**Results for point defects in crystals that contain indium: maximum shift of a host atom, outward shift of the neighbours and gap between filled and empty levels**

For 7 point defects in crystals that contain indium, the maximum shift of a host atom, outward shift of the neighbours and gap between filled and empty levels were calculated with PBE, using VASP, and are collected in the table below.

```
crystal,crystal structure,defect,max. shift of a host atom (Å),mean outward shift of neighbours (Å),gap between filled and empty levels (eV)
AlGa3In2P6,Cm,"In vacancy (site 2 of 2), cell of 23 atoms",0.2,-0.1,0.0
AlGaInN3,Cm,"In-on-Ga antisite (site 1 of 2), cell of 36 atoms",0.2,0.1,1.2
Al2GaInN4,P-42m,"In-on-Al antisite, cell of 32 atoms",0.2,0.2,1.6
InNi2SbO6,R3,"Sb-on-Ni antisite (site 2 of 2), cell of 40 atoms",0.2,0.1,0.0
Al3Ga2In3N8,P3m1,"Al-on-In antisite (site 1 of 3), cell of 48 atoms",0.3,-0.2,0.5
ScInCu2O4,P2/m,"In-on-Cu antisite (site 2 of 2), cell of 32 atoms",0.3,0.1,0.7
AlInSbAs,Pmm2,"In vacancy, cell of 31 atoms",0.5,-0.4,0.0
```

Averaged over the 3 crystals that contain nitrogen, the gap between filled and empty levels comes to 1.1 eV, compared with 0.2 eV for the rest. The gap between filled and empty levels mostly follows the outward shift of the neighbours: crystals with a larger outward shift of the neighbours generally show a larger gap between filled and empty levels. The trend does not hold for the Sb-on-Ni antisite in InNi2SbO6 and the Al-on-In antisite in Al3Ga2In3N8. Although the Sb-on-Ni antisite in InNi2SbO6 has the larger outward shift of the neighbours, 0.1 Å compared with -0.2 Å, its gap between filled and empty levels of 0.0 eV is smaller than that of the Al-on-In antisite in Al3Ga2In3N8, 0.5 eV.